### Outward shift of the neighbours, maximum shift of a host atom and maximum gap near the Fermi level for a set of point defects in crystals that contain tellurium

We consider 8 point defects in crystals that contain tellurium. Their outward shift of the neighbours, maximum shift of a host atom and maximum gap near the Fermi level, given in the table, are results of r2SCAN calculations carried out in VASP 6.6.1.

```
crystal,crystal structure,defect,mean outward shift of neighbours (Å),max. shift of a host atom (Å),max. gap near the Fermi level (eV)
MgCd4Te4Se,Cm,"Cd vacancy (site 2 of 4), cell of 29 atoms",-0.16,0.284,1.59
LiInTe2,I-42d,"Li vacancy, cell of 31 atoms",-0.14,0.150,1.82
PbTe,rock salt,"Te-on-Pb antisite, cell of 32 atoms",0.01,0.015,0.20
Pb3TeSe2,Immm,"Pb vacancy (site 2 of 2), cell of 29 atoms",0.03,0.180,0.96
KInTe2,I4/mcm,"Te vacancy, cell of 31 atoms",-0.27,0.367,1.06
SbTeCl,–,"Sb vacancy, sheet, cell of 35 atoms",-0.12,0.931,1.10
Mg3CdTeS3,P3m1,"Te vacancy, cell of 31 atoms",-0.09,0.948,1.06
SrGa2Te4,Cccm,"Sr vacancy, cell of 27 atoms",0.00,0.057,0.66
```

In most cases, the crystals whose maximum gap near the Fermi level is larger are those whose outward shift of the neighbours is smaller. One exception is the Li vacancy in LiInTe2. Its maximum gap near the Fermi level of 1.82 eV exceeds the 1.06 eV of the Te vacancy in KInTe2, while its outward shift of the neighbours, at -0.14 Å, is larger than that of the Te vacancy in KInTe2, at -0.27 Å. The maximum gap near the Fermi level ranges from 0.20 eV for the Te-on-Pb antisite in PbTe to 1.82 eV for the Li vacancy in LiInTe2.